The following table holds the minimum direct gap, ionisation energy and electron affinity of 9 films that contain selenium. All values come from calculations with RPBE in GPAW 26.7.0. A relaxation with PBEsol precedes these calculations and fixes the structures.

| crystal | crystal structure | film | minimum direct gap (eV) | ionisation energy (eV) | electron affinity (eV) |
|---|---|---|---|---|---|
| CdSe(10-10) | wurtzite | 11.2 Å | 1.29 | 5.56 | 4.27 |
| Sn2SeS(100) | Pmn2_1 | 6.2 Å | 0.82 | 4.77 | 4.11 |
| In2SeS(100) | Pmn2_1 | 4.0 Å | 1.49 | 5.36 | 4.02 |
| Zn4CdSe4S(100) | Imm2 | 8.0 Å | 2.05 | 5.70 | 3.64 |
| Hg2SeS(11-20) | P3m1 | 4.3 Å | 1.69 | 5.33 | 3.64 |
| Zn6TeSe3S2(100) | C2 | 6.0 Å | 1.85 | 5.32 | 3.47 |
| Sn2PbTe2Se(11-20) | P3m1 | 4.4 Å | 1.10 | 4.49 | 3.44 |
| MgZnSe2(11-20) | R3m | 4.1 Å | 2.84 | 6.00 | 3.16 |
| Zn3Te2Se(11-20) | P3m1 | 4.2 Å | 2.78 | 5.33 | 2.54 |

The electron affinity is largest for CdSe(10-10), at 4.27 eV, and smallest for Zn3Te2Se(11-20), at 2.54 eV. The table shows a tendency for the minimum direct gap to decrease as the electron affinity increases. A comparison of Zn4CdSe4S(100) and Sn2PbTe2Se(11-20) runs against this tendency. Zn4CdSe4S(100) has the larger electron affinity of the two (3.64 eV against 3.44 eV), while its minimum direct gap (2.05 eV) is larger than that of Sn2PbTe2Se(11-20) (1.10 eV). Averaging over the 4 crystals that contain zinc, we obtain an electron affinity of 3.20 eV. The remaining crystals average 3.90 eV.